## Mean nearest-neighbour distance and maximum atomic spin moment of films that contain cobalt

The following data cover 8 films that contain cobalt. For each crystal they give the mean nearest-neighbour distance and maximum atomic spin moment, calculated with PBEsol in the unnamed code.

```
crystal         crystal structure                     film  mean nearest-neighbour distance (Å)  max. spin moment of an atom (μB)
MnFeCo4(001)                    –   8 Å, Mn at the surface                                2.394                              3.05
Fe6Co5Ni(010)                Cmmm                    5.9 Å                                2.382                              2.84
Fe2Co(010)                   Fmmm                    9.9 Å                                2.395                              2.69
Fe3Co5Ag2(110)                  –  10 Å, Ag at the surface                                2.382                              2.69
FeCo2(001)                   Cmcm                    4.1 Å                                2.336                              2.69
MnAlCoSn(110)                   –   8 Å, Sn at the surface                                2.465                              2.39
CoRh(001)                       –   8 Å, Co at the surface                                2.489                              1.92
CoRuSiGe(100)                P2_1                    9.2 Å                                2.318                              0.00
```

At 2.489 Å, the mean nearest-neighbour distance of CoRh(001) is the largest in the set. At 2.318 Å, that of CoRuSiGe(100) is the smallest. Within this table, the maximum atomic spin moment and the mean nearest-neighbour distance show no evident correlation.